Scope: 17 crystals that contain niobium. Quantities: formation energies. Method: mBEEF, run in VASP 6.6.1. No calculation is needed for the mean atomic mass, which follows from the formula.

| crystal | structure | formation energy (eV/atom) | mean atomic mass (u) |
|---|---|---|---|
| TaNbGa2O8 | P2 | −2.6036 | 45.11 |
| Nb3B2 | P4/mbm | −0.6415 | 60.07 |
| Nb2P3 | P-6m2 | −0.6838 | 55.75 |
| Nb4MoC2N3 | P-6m2 | −0.7988 | 53.36 |
| Nb3Al2Mo3 | R32 | −0.2495 | 77.57 |
| TaNbBi2O8 | P2 | −2.3207 | 68.32 |
| TiNbAlC | P-3m1 | −0.6896 | 44.94 |
| NbAl3 | I4/mmm | −0.4715 | 43.46 |
| KNaNb2O6 | R3m | −2.7706 | 34.39 |
| TaNb | Cmmm | −0.0034 | 136.93 |
| TaNb6 | I4/mmm | −0.0050 | 105.48 |
| Zr2NbSi2 | P4/mbm | −0.8464 | 66.30 |
| Hf3Nb3B4 | Amm2 | −0.5526 | 85.74 |
| NbW | Cmmm | −0.0631 | 138.37 |
| NbAl3Mo4 | P4/mmm | −0.0852 | 69.71 |
| Ta3Nb2 | I4/mmm | 0.0007 | 145.73 |
| NbRe | Cmmm | −0.1682 | 139.56 |

The formation energy and the mean atomic mass tend to rise together. Where the formation energy is higher, the mean atomic mass is mostly higher. NbAl3 departs from the tendency relative to TaNbBi2O8: a higher formation energy (−0.4715 eV/atom against −2.3207 eV/atom) with a lower mean atomic mass (43.46 u against 68.32 u).